### The formation energy and minimum direct gap of crystals that contain rhodium

We calculated the formation energy and minimum direct gap of 6 crystals that contain rhodium with SCAN, using VASP, and collect the results here. The column with the mean atomic mass needs no calculation, since it follows from the formula.

```
crystal    structure  formation energy (eV/atom)  minimum direct gap (eV)  mean atomic mass (u)
RhAgO2          R-3m                     -0.6690                     0.47                  60.7
Li2InRhO4      P-3m1                     -1.6033                     0.90                  37.0
Li2GaRhO4      P-3m1                     -1.6758                     1.36                  31.3
Li2AlRhO4      P-3m1                     -2.0551                     1.95                  26.0
NaRhO2          R-3m                     -1.4651                     2.05                  39.5
LiRhO2          R-3m                     -1.5482                     2.10                  35.5
```

- The formation energy is highest for RhAgO2, with -0.6690 eV/atom, and lowest for Li2AlRhO4, with -2.0551 eV/atom.
- Crystals with a higher mean atomic mass mostly have a higher formation energy as well, though the trend is not strict.
- One exception is Li2InRhO4, with a mean atomic mass of 37.0 u and a formation energy of -1.6033 eV/atom, compared with LiRhO2, with a mean atomic mass of 35.5 u and a formation energy of -1.5482 eV/atom. Its mean atomic mass is higher, but its formation energy is lower.